## Computed formation energy and mean nearest-neighbour distance for crystals of space group Immm

Here are the formation energy and mean nearest-neighbour distance I calculated for 11 crystals of space group Immm, using PBEsol as implemented in VASP. The mean atomic mass in the table is not a result of the calculations but follows directly from the formula.

```
crystal   formation energy (eV/atom)  mean atomic mass (u)  mean nearest-neighbour distance (Å)
GaBSbAs                       0.7321                 69.30                                 2.52
NiRu3                         0.3359                 90.48                                 2.44
MgAg2                        −0.1837                 80.02                                 2.82
Zn3Te2Se                     −0.2325                 88.39                                 2.70
YSc2B2N5                     −0.4908                 27.05                                 1.91
Sc3NiC4                      −0.5144                 30.20                                 1.86
MgCd2Se3                     −0.7177                 81.01                                 2.77
ScGa2N3                      −0.7815                 37.74                                 2.11
K2PtS2                       −0.9670                 67.48                                 2.71
W3SiO8                       −2.1120                 58.97                                 1.86
ZrHf2O6                      −3.5864                 60.47                                 2.17
```

The mean nearest-neighbour distance follows the mean atomic mass fairly well, in the sense that crystals whose mean atomic mass is higher mostly have a larger mean nearest-neighbour distance too. Not every pair fits, though. NiRu3 has a mean atomic mass of 90.48 u and MgAg2 one of 80.02 u, so NiRu3 is the one with the higher mean atomic mass, and still its mean nearest-neighbour distance of 2.44 Å is smaller than the 2.82 Å of MgAg2.